## Comparison of crystals that contain cadmium by calculated density, volume per atom and band gap

Calculations with vdW-DF-C09 in SIESTA 5.4.2 were carried out for 12 crystals that contain cadmium. The resulting density, volume per atom and band gap are summarized in the table. The mean atomic mass listed in the table is obtained from the formula alone, not from the calculations.

| crystal | structure | mean atomic mass (u) | density (g/cm³) | volume per atom (Å³) | band gap (eV) |
|---|---|---|---|---|---|
| CaCdC2O6 | R-3 | 27 | 3.9 | 11.744 | 3.592 |
| MgCdSe2 | P3m1 | 74 | 4.4 | 27.599 | 1.425 |
| In2CdO4 | spinel | 58 | 6.8 | 14.135 | 0.884 |
| Cd2SeS | Cm | 84 | 5.2 | 26.751 | 0.833 |
| ZnCd2HgTe4 | Cm | 125 | 6.4 | 32.388 | 0.453 |
| Zn2CdO3 | Cm | 49 | 6.1 | 13.183 | 0.286 |
| Zn5CdO6 | P3m1 | 45 | 5.9 | 12.505 | 0.241 |
| Ca2CdN2 | I4/mmm | 44 | 4.4 | 16.801 | 0.000 |
| InCd2Ag | F-43m | 112 | 9.1 | 20.401 | 0.000 |
| ZnCdO2 | P4/mmm | 52 | 7.3 | 11.931 | 0.000 |
| TiCd | P4/nmm | 80 | 7.3 | 18.233 | 0.000 |
| Cd3SbAs | Pm-3m | 107 | 6.5 | 27.273 | 0.000 |

Crystals with a higher mean atomic mass tend to have a larger volume per atom as well. Counter to the trend, InCd2Ag shows a volume per atom of 20.401 Å³, which is smaller than the 27.599 Å³ found for MgCdSe2, even though InCd2Ag has the higher mean atomic mass (112 u against 74 u). The 5 crystals that contain oxygen have a mean volume per atom of 12.700 Å³, compared with 24.207 Å³ for the remaining crystals. The volume per atom is largest for ZnCd2HgTe4 (32.388 Å³) and smallest for CaCdC2O6 (11.744 Å³).